### Calculated defect formation energy and density of states near the Fermi level of point defects in crystals that contain titanium

This table collects our PBEsol results for the defect formation energy and density of states near the Fermi level of 10 point defects in crystals that contain titanium. We run all calculations in VASP.

\begin{tabular}{lrrrr}
\hline
crystal & crystal structure & defect & defect formation energy (eV) & DOS within 0.4 eV of the Fermi level (states/eV per atom) \\
\hline
HfTiV2O8 & Cmm2 & Ti-on-V antisite (site 1 of 2), cell of 24 atoms & -1.959 & 0.33 \\
Ti4NbN5 & R-3m & Nb-on-Ti antisite (site 2 of 2), cell of 40 atoms & 1.408 & 0.41 \\
ZrHfTi2N4 & Pmmm & N vacancy (next to 2 Hf and 4 Ti), cell of 31 atoms & 3.006 & 0.39 \\
Ti2CN & R-3m & Ti vacancy (next to 6 C), cell of 31 atoms & 8.142 & 0.30 \\
Ti2Ni & antifluorite & Ni-on-Ti antisite, cell of 24 atoms & -0.403 & 1.43 \\
TiAl2 & Cmcm & Al vacancy (next to 6 Al and 6 Ti), cell of 35 atoms & 1.752 & 0.72 \\
Ti2Al5 & R-3m & Al-on-Ti antisite, cell of 28 atoms & -0.553 & 0.62 \\
TiTaWN3 & P-6 & W vacancy, cell of 35 atoms & 3.281 & 0.24 \\
TiPtSi2 & Pm & Pt-on-Ti antisite (site 2 of 4), cell of 32 atoms & -0.828 & 0.56 \\
Ti4C3N & Pm-3m & N-on-C antisite, cell of 32 atoms & -2.162 & 0.26 \\
\hline
\end{tabular}

The defect formation energy does not follow the density of states near the Fermi level in any clear way in this set. For the remaining crystals the mean defect formation energy is -0.398 eV, while for the 5 that contain nitrogen it is 2.735 eV. The defect formation energy is highest for the Ti vacancy in Ti2CN, at 8.142 eV, and lowest for the N-on-C antisite in Ti4C3N, at -2.162 eV.

Each defect is neutral, and its energy counts atoms exchanged with the pure elements.